Mean nearest-neighbour distance and density across a set of crystals of space group P3m1

We calculated the mean nearest-neighbour distance and density of 10 crystals of space group P3m1 with PBE, running the calculations in Quantum ESPRESSO. The table gathers the results. One column needs no calculation at all: the mean atomic mass comes straight from the formula.

| crystal | mean nearest-neighbour distance (Å) | density (g/cm³) | mean atomic mass (u) |
|---|---|---|---|
| MgZnO2 | 1.9947 | 4.12 | 30.4 |
| In8P3N5 | 2.2832 | 5.77 | 67.6 |
| Zr2Nb6C3N5 | 2.2657 | 7.49 | 52.9 |
| AlGa2BAs2N2 | 1.9455 | 4.93 | 44.4 |
| Y2MgAg2Sn | 2.9083 | 6.13 | 89.4 |
| In6SbAsP2N2 | 2.4143 | 5.48 | 81.3 |
| Mg3HgTe3S | 2.6915 | 4.47 | 86.0 |
| Ta4VWC6 | 2.1943 | 13.28 | 85.9 |
| InNiCu | 2.5550 | 8.92 | 79.0 |
| AlBPN | 1.7760 | 2.95 | 20.7 |

Sort the rows by mean nearest-neighbour distance and the mean atomic mass mostly climbs along with it, so a larger mean nearest-neighbour distance usually means a higher mean atomic mass. The trend breaks for In8P3N5 and Ta4VWC6: In8P3N5 has a larger mean nearest-neighbour distance (2.2832 Å, against 2.1943 Å for Ta4VWC6), but the mean atomic mass of In8P3N5 is lower, at 67.6 u against 85.9 u.

It is common for PBE to give slightly larger volumes than measured. The densities are then slightly too low.